The change in volume per atom and distance to the site's neighbours of 10 point defects in crystals that contain aluminium were computed with PET-OMAD-S in UPET. The table collects the results.

```json
[
  {"crystal": "Al4GaCuO8", "crystal structure": "F-43m", "defect": "Ge-doped, cell of 28 atoms", "change in volume (%)": 2.200, "mean distance to neighbours (Å)": 1.9519},
  {"crystal": "Zr4Al2CS", "crystal structure": "P-3m1", "defect": "N-doped, cell of 32 atoms", "change in volume (%)": -0.654, "mean distance to neighbours (Å)": 2.2848},
  {"crystal": "Al4GaAsP4", "crystal structure": "Cm", "defect": "S-doped, cell of 30 atoms", "change in volume (%)": -0.307, "mean distance to neighbours (Å)": 2.4259},
  {"crystal": "Al7GaSb4As4", "crystal structure": "Cm", "defect": "12.5% Sn", "change in volume (%)": 0.245, "mean distance to neighbours (Å)": 2.6037},
  {"crystal": "AlGa2InAs4", "crystal structure": "P3m1", "defect": "12.5% Sn", "change in volume (%)": 1.492, "mean distance to neighbours (Å)": 2.6228},
  {"crystal": "AlGa4InSb6", "crystal structure": "P3m1", "defect": "Zn-doped, cell of 36 atoms", "change in volume (%)": -0.233, "mean distance to neighbours (Å)": 2.6234},
  {"crystal": "AlGa2Sb3", "crystal structure": "P3m1", "defect": "Mg-doped, cell of 36 atoms", "change in volume (%)": 0.833, "mean distance to neighbours (Å)": 2.7554},
  {"crystal": "AlInSbP", "crystal structure": "P3m1", "defect": "Pb-doped, cell of 36 atoms", "change in volume (%)": 1.566, "mean distance to neighbours (Å)": 2.7942},
  {"crystal": "TiAlPdAs", "crystal structure": "Pmn2_1", "defect": "25% Zn", "change in volume (%)": 0.347, "mean distance to neighbours (Å)": 2.8291},
  {"crystal": "Ti2AlN", "crystal structure": "P6_3/mmc", "defect": "12.5% Ga", "change in volume (%)": -0.204, "mean distance to neighbours (Å)": 2.8813}
]
```

The distance to the site's neighbours and the change in volume per atom show no clear relation in this table. The largest change in volume per atom in the table is that of Ge-doped Al4GaCuO8, 2.200 %. The smallest is that of N-doped Zr4Al2CS, -0.654 %. AlGa2InAs4 with 12.5% Sn and Zn-doped AlGa4InSb6 have nearly the same distance to the site's neighbours, 2.6228 Å and 2.6234 Å. Their changes in volume per atom differ clearly, 1.492 % against -0.233 %.